Here are 15 arsenic interstitials with their defect formation energy and maximum shift of a host atom. The values were calculated with PBEsol, using VASP 6.6.1.

| crystal | crystal structure | defect | defect formation energy (eV) | max. shift of a host atom (Å) |
|---|---|---|---|---|
| In2AsN | P-4m2 | As interstitial, cell of 33 atoms | 0.8 | 0.890 |
| Ca2AsH | P4/mmm | As interstitial, cell of 33 atoms | 1.4 | 0.810 |
| GaInSbAs | Pmm2 | As interstitial, cell of 33 atoms | 1.9 | 1.238 |
| Ga2SbAs | P3m1 | As interstitial, cell of 37 atoms | 2.0 | 1.396 |
| AlIn4AsP4 | R3m | As interstitial, cell of 31 atoms | 2.1 | 1.105 |
| CuAsS | Pnma | As interstitial, cell of 25 atoms | 2.2 | 1.606 |
| AlInSbAs | R3m | As interstitial, cell of 29 atoms | 2.3 | 1.057 |
| Al7Sb3As4 | R3m | As interstitial, cell of 43 atoms | 2.4 | 1.151 |
| Ga2In2As3P | R3m | As interstitial, cell of 33 atoms | 2.6 | 1.412 |
| InAs | zinc blende | As interstitial, cell of 33 atoms | 2.6 | 1.381 |
| In3As2P | I-4m2 | As interstitial, −1.5% biaxial strain in the (001) plane, cell of 31 atoms | 2.6 | 1.120 |
| AlInAs2 | P-4m2 | As interstitial, cell of 33 atoms | 2.7 | 1.347 |
| Al4AsP3 | R3m | As interstitial, cell of 49 atoms | 3.3 | 0.867 |
| Al2Ga2AsP3 | Pm | As interstitial, cell of 33 atoms | 3.7 | 0.874 |
| Nb2AsC | P6_3/mmc | As interstitial, cell of 33 atoms | 6.1 | 0.428 |

The As interstitial in CuAsS has the largest maximum shift of a host atom in the table, at 1.606 Å. The smallest maximum shift of a host atom belongs to the As interstitial in Nb2AsC, at 0.428 Å. In this table the maximum shift of a host atom and the defect formation energy show no clear relation to each other. The maximum shift of a host atom is almost identical for the As interstitial in In2AsN and the As interstitial in Al2Ga2AsP3, at 0.890 Å and 0.874 Å. Their defect formation energy is not: 0.8 eV for the As interstitial in In2AsN and 3.7 eV for the As interstitial in Al2Ga2AsP3. We treat the defects as neutral, and the energies assume atoms are exchanged with the pure elements.